This table covers 8 crystals of space group R-3m. Listed are mean nearest-neighbour distance and density of states near the Fermi level, calculated at the AM05 level with SIESTA 5.4.2.

```
crystal  mean nearest-neighbour distance (Å)  DOS within 0.2 eV of the Fermi level (states/eV per atom)
In4C3                                  2.236                                                      0.049
LiZn                                   2.658                                                      0.320
LiTiO2                                 2.061                                                      0.401
CuPt                                   2.633                                                      0.406
Na6SeC                                 2.671                                                      0.451
CaGa2                                  2.798                                                      0.457
AgBi2                                  3.048                                                      0.461
Pd                                     2.728                                                      2.306
```

Crystals with a higher density of states near the Fermi level mostly have a larger mean nearest-neighbour distance as well. Compare LiTiO2 and In4C3: LiTiO2 has the higher density of states near the Fermi level (0.401 states/eV per atom, 0.049 states/eV per atom), yet its mean nearest-neighbour distance of 2.061 Å is smaller than that of In4C3, 2.236 Å. With almost equal density of states near the Fermi level (0.401 states/eV per atom, 0.406 states/eV per atom), LiTiO2 and CuPt still differ in mean nearest-neighbour distance, at 2.061 Å and 2.633 Å.